# Band gap, formation energy and volume per atom for crystals that contain lead

The band gap, formation energy and volume per atom given below for 8 crystals that contain lead were obtained from PBEsol calculations performed with Quantum ESPRESSO.

| crystal | structure | band gap (eV) | formation energy (eV/atom) | volume per atom (Å³) |
|---|---|---|---|---|
| Ru2Pb2O5 | P4/mmm | 0.00 | −0.852 | 13.36 |
| ZrNbPb2O6 | R3m | 0.00 | −2.288 | 13.84 |
| Mg3PbB | Pm-3m | 0.00 | 0.177 | 19.85 |
| Pb5SeS4 | Immm | 0.17 | −0.556 | 26.18 |
| CdPb3Te3Se | P4/mmm | 0.00 | −0.335 | 30.67 |
| Pb4Te2SeS | R3m | 0.67 | −0.284 | 32.51 |
| CsAgPb2I6 | P4/mmm | 0.55 | −0.618 | 46.71 |
| CsPbI3 | P4/mbm | 1.33 | −1.198 | 47.01 |

There is a broad tendency for the volume per atom to increase with the band gap: entries with a larger band gap mostly show a larger volume per atom. Pb5SeS4 and CdPb3Te3Se depart from this trend: Pb5SeS4 has the larger band gap (0.17 eV against 0.00 eV), yet its volume per atom is smaller (26.18 Å³ against 30.67 Å³).